### Comparing crystals that contain silicon by band gap and effective electron mass

Using LDA+U in SIESTA, we calculated the band gap and effective electron mass of 8 crystals that contain silicon, and the results are collected in the table below. The structures used here come from an earlier relaxation with PBE, a different method from the one used for the values. The mean atomic mass needs no calculation of this kind, as it follows from the formula alone.

| crystal | band gap (eV) | electron mass (mₑ) | mean atomic mass (u) |
|---|---|---|---|
| Si2CO6 (C2) | 5.83 | 0.57 | 18.2 |
| TiSiCO6 (P2) | 3.80 | 2.72 | 20.4 |
| TiSiO4 (F-43m) | 4.17 | 4.87 | 23.3 |
| SnSiO4 (F-43m) | 2.51 | 0.48 | 35.1 |
| HfSi2GeO8 (P2/m) | 1.62 | 0.59 | 36.3 |
| HfTiSi2N4O2 (P1) | 2.55 | 1.48 | 37.1 |
| ZrHfSi2N4O2 (P1) | 2.75 | 1.17 | 41.4 |
| HfSi2PbN4O2 (P1) | 1.41 | 0.88 | 53.0 |

Si2CO6 has the largest band gap in the table, 5.83 eV, and HfSi2PbN4O2 the smallest band gap, 1.41 eV. A higher mean atomic mass tends to go with a smaller band gap in this table. The comparison of ZrHfSi2N4O2 with SnSiO4 goes against the trend. With 41.4 u to 35.1 u, ZrHfSi2N4O2 has the higher mean atomic mass, but with 2.75 eV to 2.51 eV, its band gap is the larger of the two. Among the 4 crystals that contain hafnium, the mean band gap comes to 2.08 eV, whereas the other crystals average 4.08 eV. Not all of these crystals have necessarily been made, and calculations like these cannot show whether they can be. Some exist only in theory.